# Mean nearest-neighbour distance and effective electron mass computed for crystals that contain calcium

I calculated the mean nearest-neighbour distance and effective electron mass of 8 crystals that contain calcium with PBEsol, using SIESTA 5.4.2, and the values are collected in the table below.

```
crystal    structure  mean nearest-neighbour distance (Å)  electron mass (mₑ)
RbCa2AsSe      I-4m2                                 2.88                 0.3
SrCaNCl          R3m                                 2.61                 0.6
Ca2ClF3          R3m                                 2.35                 0.6
Ca2HfPbO6     P4/mmm                                 2.22                 0.2
CaZr2PbO6       Amm2                                 2.13                 0.8
Ca2HfO4       I4/mmm                                 2.07                 0.5
CaZn3O4           Cm                                 1.99                 0.2
CaLa2SiO6        R-3                                 1.98                 3.9
```

The effective electron mass of CaZn3O4 is 0.2 mₑ and that of CaLa2SiO6 is 3.9 mₑ, even though their mean nearest-neighbour distances are nearly equal (1.99 Å and 1.98 Å). There is no pattern I can make out linking mean nearest-neighbour distance to effective electron mass for these crystals.